Calculated mean nearest-neighbour distance and surface energy of films with (11-20) faces

Listed here are 12 films with (11-20) faces with their mean nearest-neighbour distance and surface energy. All values were calculated with PET-OMat-S in UPET 0.3.1.

```
crystal            crystal structure    film  mean nearest-neighbour distance (Å)  surface energy (J/m²)
Ga2PN(11-20)                    P3m1   3.5 Å                                1.962                  0.242
BaHfAs2(11-20)                  R-3m  10.0 Å                                2.810                  0.706
Sc2Ni2SnTe(11-20)                R3m   8.6 Å                                2.555                  1.231
Al3CoNiAg(11-20)                P3m1   4.2 Å                                2.476                  1.234
ZrTaC2(11-20)                   R-3m   6.4 Å                                2.118                  2.998
InBP2(11-20)                     R3m   5.5 Å                                2.080                  0.139
NbSi2B(11-20)                    R3m   4.7 Å                                2.183                  1.247
AlWCN(11-20)                    P3m1   7.8 Å                                1.921                  1.587
Al3Co(11-20)                    R-3m   8.4 Å                                2.491                  1.348
AuPd(11-20)                  WC type   4.2 Å                                2.719                  1.250
CoTe(11-20)                NiAs type   7.9 Å                                2.504                  0.561
Cd2TeSe(11-20)                   R3m   8.9 Å                                2.689                  0.192
```

For surface energy, the extremes are ZrTaC2(11-20) with 2.998 J/m² and InBP2(11-20) with 0.139 J/m². Between mean nearest-neighbour distance and surface energy, the table shows no evident trend.